**Computed values of mean nearest-neighbour distance, density and density of states near the Fermi level for crystals of space group C2/m**

I used VASP 6.6.1 with PBEsol to calculate the mean nearest-neighbour distance, density and density of states near the Fermi level of 12 crystals of space group C2/m. The table collects the results. The mean atomic mass is listed for reference and follows from the formula alone.

| crystal | mean nearest-neighbour distance (Å) | mean atomic mass (u) | density (g/cm³) | DOS within 0.2 eV of the Fermi level (states/eV per atom) |
|---|---|---|---|---|
| ScBN2 | 1.649 | 20.9 | 3.8 | 0.122 |
| TiVN2 | 2.015 | 31.7 | 5.9 | 0.383 |
| Sb2S5 | 2.425 | 57.7 | 4.2 | 0.293 |
| Zr2ZnAl2Ni | 2.555 | 60.1 | 6.1 | 0.735 |
| BaSi2 | 2.736 | 64.5 | 4.4 | 0.371 |
| Fe3Se4 | 2.346 | 69.1 | 7.5 | 0.905 |
| Zn4SnSe4S | 2.579 | 72.8 | 6.2 | 0.107 |
| Ag2SnPbS4 | 2.671 | 83.7 | 6.9 | 0.217 |
| Bi4SbIO4 | 2.497 | 114.9 | 9.4 | 0.083 |
| Zr2NbTe6 | 2.832 | 115.7 | 7.1 | 0.551 |
| Hf4CdPt | 2.900 | 170.2 | 14.3 | 0.609 |
| NiIr7 | 2.673 | 175.5 | 21.3 | 1.090 |

- Of the crystals listed, NiIr7 has the highest density (21.3 g/cm³) and ScBN2 the lowest density (3.8 g/cm³).
- The mean atomic mass tends to grow with the density, with some exceptions.
- I note Fe3Se4 and Ag2SnPbS4 as one departure from the rule. The density of Fe3Se4 (7.5 g/cm³) is higher than that of Ag2SnPbS4 (6.9 g/cm³), and still its mean atomic mass, 69.1 u, is lower than 83.7 u.
- Because the atoms of Ag2SnPbS4 occupy 20.2 Å³ each and those of Fe3Se4 occupy 15.3 Å³, Ag2SnPbS4 ends up less dense, even with the larger mean atomic mass.

These results say nothing about whether each crystal can be made. Some of the crystals have so far been described only on paper.